# Crystals that contain gallium: estimated Vickers hardness, density, mean nearest-neighbour distance and longitudinal speed of sound

The table lists the estimated Vickers hardness, density, mean nearest-neighbour distance and longitudinal speed of sound of 7 crystals that contain gallium, which we calculate with MACE-MPA-0+D3(BJ) in MACE.

\begin{tabular}{lrrrrr}
\hline
crystal & structure & estimated Vickers hardness (GPa) & density (g/cm³) & mean nearest-neighbour distance (Å) & longitudinal speed of sound (km/s) \\
\hline
GaIn4SbAs4 & Imm2 & 3 & 5.512 & 2.60 & 3.91 \\
AlGa2N3 & Imm2 & 16 & 5.210 & 1.91 & 7.69 \\
Ga5InAs6 & P3m1 & 5 & 5.291 & 2.48 & 4.55 \\
Al3Ga3SbAs5 & Cm & 5 & 4.600 & 2.46 & 5.06 \\
Al4Ga2Sb3AsP2 & P1 & 5 & 4.256 & 2.43 & 5.26 \\
Al2GaIn4P7 & R3m & 5 & 4.054 & 2.43 & 5.62 \\
AlGa3In2As6 & C222 & 4 & 5.116 & 2.50 & 4.43 \\
\hline
\end{tabular}

The longitudinal speed of sound mostly decreases as the mean nearest-neighbour distance increases: a larger mean nearest-neighbour distance usually comes with a lower longitudinal speed of sound. Separating the 4 crystals that contain indium from the rest gives mean values of longitudinal speed of sound of 4.63 km/s and 6.00 km/s, respectively. The highest longitudinal speed of sound belongs to AlGa2N3, with 7.69 km/s. At the other end, the longitudinal speed of sound of GaIn4SbAs4 is lowest, with 3.91 km/s.